The table below lists the volume per atom and density of 12 elemental crystals, calculated at the revPBE+D4 level with the unnamed plane-wave code.

```
crystal,volume per atom (Å³),density (g/cm³)
Ag (fcc),16.9,10.63
Mg (hcp),23.2,1.74
Ti (hcp),17.3,4.59
C (diamond),5.6,3.57
Os (hcp),14.0,22.58
I (Fmmm),36.3,5.81
Rh (fcc),13.4,12.73
Pb (fcc),30.6,11.26
Fe (Fmmm),11.1,8.37
Ge (diamond),22.9,5.26
Be (fcc),7.7,1.94
Si (diamond),19.6,2.38
```

Of the crystals listed, Os has the highest density (22.58 g/cm³) and Mg the lowest (1.74 g/cm³). In this table there is no clear relationship between density and volume per atom. Density equals the mean atomic mass divided by the volume per atom. With mass in u and volume in Å³, multiplying by 1.6605 gives g/cm³.